### Results for crystals that contain iridium: calculated volume per atom and band gap

Calculations with HSE06 in VASP provided the volume per atom and band gap of 7 crystals that contain iridium, which are presented in the following table. The column for mean atomic mass is derived from the chemical formulae rather than from the calculations.

| crystal | structure | volume per atom (Å³) | band gap (eV) | mean atomic mass (u) |
|---|---|---|---|---|
| AuIrTe2 | R-3m | 27.068 | 0.798 | 161.1 |
| MgZrTlIr | F-43m | 18.126 | 1.018 | 128.0 |
| RhIr3Sb4Se4 | R3 | 19.724 | 1.640 | 123.5 |
| RhIrSb2Se2 | P2_1 | 19.690 | 1.424 | 116.1 |
| AuIrS2 | R-3m | 19.234 | 2.111 | 113.3 |
| TiIrAs | half-Heusler | 16.880 | 1.708 | 105.0 |
| Al4CuIr | Pmmn | 16.501 | 0.000 | 60.6 |

The volume per atom ranges from 16.501 Å³ for Al4CuIr to 27.068 Å³ for AuIrTe2. For most pairs of crystals in the table, the one with the larger volume per atom also has the higher mean atomic mass. An exception is RhIrSb2Se2. Its volume per atom (19.690 Å³) is larger than that of MgZrTlIr (18.126 Å³), yet its mean atomic mass, 116.1 u, is lower than the 128.0 u of MgZrTlIr.